**Crystals that contain molybdenum: electron–phonon coupling constant and electron mean free path at 300 K**

Unnamed-code calculations at the PBEsol level provide the electron–phonon coupling constant and electron mean free path at 300 K listed here for 14 crystals that contain molybdenum. The column for mean atomic mass is derived from the formula alone.

| crystal | structure | electron–phonon coupling λ | mean atomic mass (u) | electron mean free path at 300 K (nm) |
|---|---|---|---|---|
| Zn3Mo | P6_3/mmc | 0.083 | 73.02 | 24.8 |
| NbMo | P4/mmm | 0.329 | 94.43 | 13.0 |
| W7Mo | P-4m2 | 0.270 | 172.85 | 10.8 |
| TiMoSi4 | P4/mmm | 0.388 | 42.69 | 8.7 |
| TaCo6Mo | P-6m2 | 0.215 | 78.81 | 8.4 |
| ZrTaMoSi6 | P2 | 0.360 | 59.63 | 8.3 |
| TaWMo2P4 | Pmm2 | 0.298 | 85.07 | 7.9 |
| Nb4MoC2N3 | P-6m2 | 0.245 | 53.36 | 7.8 |
| Nb3Mo | Fm-3m | 0.681 | 93.67 | 5.8 |
| Ta2Mo2CN | I-4m2 | 0.470 | 96.64 | 4.7 |
| TiAlMo2C2 | P6_3/mmc | 0.459 | 48.46 | 3.9 |
| Ni4Mo | I4/m | 0.307 | 66.14 | 3.9 |
| Ti3MoSi2 | Fmm2 | 0.417 | 49.29 | 3.5 |
| MoN | WC type | 1.072 | 54.98 | 3.2 |

- With 24.8 nm, Zn3Mo has the longest electron mean free path at 300 K listed, while MoN has the shortest at 3.2 nm.
- In most cases, the crystals whose electron–phonon coupling constant is larger have a shorter electron mean free path at 300 K.
- Not every pair follows this. For NbMo, the electron–phonon coupling constant is larger than for Nb4MoC2N3 (0.329 against 0.245), but the electron mean free path at 300 K is longer (13.0 nm against 7.8 nm).

It remains open from these calculations whether each crystal can be made. Several of them exist only on paper.